Table of density, band gap, mean nearest-neighbour distance and net spin moment per atom for a set of crystals of two elements

For 7 crystals of two elements, the density, band gap, mean nearest-neighbour distance and net spin moment per atom have been calculated with LDA+U, using VASP. The results are collected in the table below.

\begin{tabular}{lrrrrr}
\hline
crystal & structure & density (g/cm³) & band gap (eV) & mean nearest-neighbour distance (Å) & net moment per atom (μB) \\
\hline
MoO2 & P4\_2/mnm & 6.2 & 0.00 & 1.979 & 0.667 \\
NiO & R-3m & 7.5 & 2.79 & 2.025 & 0.000 \\
MnF2 & rutile & 4.1 & 2.11 & 2.069 & 1.667 \\
MnO & R-3m & 5.7 & 1.88 & 2.184 & 0.000 \\
VCl2 & CdI2 type & 3.3 & 2.50 & 2.468 & 1.000 \\
GdP & rock salt & 7.0 & 0.00 & 2.815 & 3.499 \\
GdAs & rock salt & 8.0 & 0.00 & 2.885 & 3.502 \\
\hline
\end{tabular}

In general, the larger the net spin moment per atom, the larger the mean nearest-neighbour distance, with some exceptions. The comparison of MoO2 with MnO runs against this tendency. Although the net spin moment per atom of MoO2 is larger, at 0.667 μB compared with 0.000 μB, its mean nearest-neighbour distance of 1.979 Å is smaller than the 2.184 Å of MnO.